**Calculated surface energy and mean nearest-neighbour distance of films with (110) faces that contain cobalt**

Listed below are 9 films with (110) faces that contain cobalt together with their surface energy and mean nearest-neighbour distance, as calculated with PET-OMat-S in UPET.

| crystal | crystal structure | film | surface energy (J/m²) | mean nearest-neighbour distance (Å) |
|---|---|---|---|---|
| Co(110) | fcc | 5.0 Å | 2.47 | 2.3882 |
| CrCo2Si(110) | Heusler | 8.0 Å | 2.06 | 2.3658 |
| Fe2Co3Ni(110) | Pmm2 | 4.0 Å | 2.06 | 2.4010 |
| ZnFeCo2(110) | P4/mmm | 8.1 Å | 2.01 | 2.4136 |
| Al5Co4Pt(110) | P4/mmm | 5.9 Å | 1.94 | 2.4722 |
| MnFeCoPt(110) | P4mm | 4.0 Å | 1.90 | 2.4619 |
| TiCo(110) | CsCl type | 6.2 Å | 1.76 | 2.4941 |
| CoCu3(110) | Pmmm | 6.1 Å | 1.57 | 2.4571 |
| Al2CoAg(110) | P4/mmm | 8.1 Å | 1.33 | 2.5188 |

The surface energy is highest for Co(110) (2.47 J/m²) and lowest for Al2CoAg(110) (1.33 J/m²). As a rule, crystals with a higher surface energy tend to have a smaller mean nearest-neighbour distance, though the tendency is not strict. One exception is Al5Co4Pt(110): its surface energy of 1.94 J/m² is higher than that of CoCu3(110) (1.57 J/m²), but its mean nearest-neighbour distance, 2.4722 Å, is larger than the 2.4571 Å of CoCu3(110).